For 19 crystals that contain oxygen I calculated the band gaps with TASK, running the calculations in VASP 6.6.1. The results are in the table that follows. The crystal structures used here had already been relaxed with HSE06. The mean atomic mass is not a result of the calculations. It follows from the formula.

| crystal | band gap (eV) | mean atomic mass (u) |
|---|---|---|
| SrTa2O6 (P-31m) | 5.6 | 60.61 |
| Ba2LaNbO6 (C2/m) | 4.2 | 60.25 |
| In2O3 (R-3c) | 2.8 | 55.53 |
| Sr3CdO4 (Pm-3m) | 1.9 | 54.91 |
| KTaO3 (cubic perovskite) | 3.2 | 53.61 |
| KTaO3 (Cmmm) | 3.3 | 53.61 |
| SnO2 (fluorite) | 1.7 | 50.24 |
| SnO2 (rutile) | 2.7 | 50.24 |
| SnO2 (Fd-3m) | 3.6 | 50.24 |
| Ba2RuBO6 (Fm-3m) | 0.4 | 48.25 |
| BaTiO3 (Amm2) | 3.2 | 46.64 |
| ScAgO2 (R-3m) | 3.1 | 46.21 |
| HfSiO4 (F-43m) | 7.6 | 45.10 |
| SrGeTeO6 (P312) | 5.0 | 42.65 |
| ZnMoO4 (P2/c) | 3.1 | 37.55 |
| BaCaTi2O6 (Pmm2) | 3.1 | 36.91 |
| SnSiO4 (F-43m) | 5.2 | 35.13 |
| CuScO2 (R-3m) | 3.1 | 35.12 |
| NbAlO4 (P2_12_12) | 3.3 | 30.65 |

The band gap ranges from 0.4 eV for Ba2RuBO6 to 7.6 eV for HfSiO4. There is no clear tendency linking the band gaps and the mean atomic masses of these crystals.